Calculated mean nearest-neighbour distance, elastic constant C13 and Young's modulus of crystals that contain gallium

For 7 crystals that contain gallium, mean nearest-neighbour distance, elastic constant C13 and Young's modulus were calculated with the unnamed plane-wave code at the HSE06 level, and the results are collected below.

| crystal | mean nearest-neighbour distance (Å) | C13 (GPa) | Young's modulus (GPa) |
|---|---|---|---|
| V2Ga (I4/mmm) | 2.5460 | 110 | 259.43 |
| Ga2CuPSe2 (I-4m2) | 2.3961 | 55 | 95.44 |
| Ga2CuAgSe4 (I-4) | 2.4566 | 50 | 65.00 |
| Mg2GaAgSe4 (I-42m) | 2.4904 | 44 | 48.56 |
| HfZn3Ga3 (R-3m) | 2.7733 | 31 | 123.91 |
| GaIn3Sb2P2 (R3m) | 2.5778 | 30 | 78.75 |
| BaMgGa3 (I-4m2) | 2.8504 | 27 | 84.12 |

As a rule, a larger mean nearest-neighbour distance goes along with a lower elastic constant C13 in this table. Against this trend, V2Ga has a larger mean nearest-neighbour distance than Ga2CuAgSe4 (2.5460 Å and 2.4566 Å), but its elastic constant C13 of 110 GPa is higher than the 50 GPa of Ga2CuAgSe4. The largest mean nearest-neighbour distance in the table belongs to BaMgGa3, at 2.8504 Å, and the smallest to Ga2CuPSe2, at 2.3961 Å.